### Table of maximum gap near the Fermi level and distance to the site's neighbours for point defects in crystals that contain carbon

The table lists the maximum gap near the Fermi level and distance to the site's neighbours of 10 point defects in crystals that contain carbon, calculated with PBE in VASP.

| crystal | crystal structure | defect | max. gap near the Fermi level (eV) | mean distance to neighbours (Å) |
|---|---|---|---|---|
| CsY2AsC | P4mm | 12.5% Ca, +1% biaxial strain in the (001) plane | 0.50 | 2.5930 |
| TiSiC2 | P3m1 | Sc-doped, cell of 36 atoms | 0.73 | 2.1854 |
| CoCO3 | R-3c | 25% Cu | 0.88 | 2.1664 |
| NiCO3 | R-3c | Co-doped, cell of 40 atoms | 0.66 | 2.1057 |
| SiPbC2 | P-4m2 | Ge-doped, cell of 32 atoms | 0.88 | 2.0419 |
| Si7SnC8 | Pm | 12.5% N | 1.32 | 1.9237 |
| SiC | P6_3mc | 12.5% N | 0.88 | 1.8997 |
| SiC7 | P-42m | As-doped, −1% biaxial strain in the (001) plane, cell of 32 atoms | 2.40 | 1.8092 |
| Na2LiC3N3O3 | Cm | P-doped, cell of 36 atoms | 3.72 | 1.6045 |
| SiCO4 | C222_1 | 6.25% N | 4.82 | 1.4189 |

Most crystals with a larger distance to the site's neighbours show a smaller maximum gap near the Fermi level. One exception is Sc-doped TiSiC2 against Co-doped NiCO3: Sc-doped TiSiC2 has the larger distance to the site's neighbours (2.1854 Å against 2.1057 Å), yet its maximum gap near the Fermi level is larger (0.73 eV against 0.66 eV). SiCO4 with 6.25% N has the largest maximum gap near the Fermi level in the table, 4.82 eV, and CsY2AsC with 12.5% Ca the smallest, 0.50 eV. Mean maximum gap near the Fermi level: 2.52 eV for the 4 crystals that contain oxygen, 1.12 eV for the rest.